A table of maximum atomic spin moment and degree of spin polarisation near the Fermi level for crystals that contain cobalt

FLEUR calculations at the PBE level supplied the maximum atomic spin moment and degree of spin polarisation near the Fermi level of the 10 crystals that contain cobalt collected here. All geometries had first been relaxed with LDA, a different method from the one used here.

| crystal | structure | max. spin moment of an atom (μB) | degree of spin polarisation (%) |
|---|---|---|---|
| CoCu2 | fluorite | 1.383 | 77.38 |
| Co4Ni3Cu | Pmmm | 1.697 | 72.16 |
| Co2NiCu | Cm | 1.595 | 69.88 |
| CoNiCu | P3m1 | 1.589 | 65.30 |
| GaInCo4 | P-6m2 | 1.351 | 64.74 |
| Co3Pd | Pmm2 | 1.790 | 63.28 |
| CoNiPt2Si2 | R-3m | 1.600 | 52.26 |
| CoCu3 | Cmmm | 1.501 | 46.50 |
| Mn2CoPd | Pmmm | 2.408 | 3.64 |
| Co2Ru | Amm2 | 1.358 | 1.55 |

In this table, maximum atomic spin moment and degree of spin polarisation near the Fermi level show no clear relation. CoCu2 and Co2Ru have nearly the same maximum atomic spin moment, 1.383 μB and 1.358 μB, yet their degrees of spin polarisation near the Fermi level differ clearly: 77.38 % against 1.55 %. The largest maximum atomic spin moment in the table belongs to Mn2CoPd, at 2.408 μB, and the smallest maximum atomic spin moment to GaInCo4, at 1.351 μB.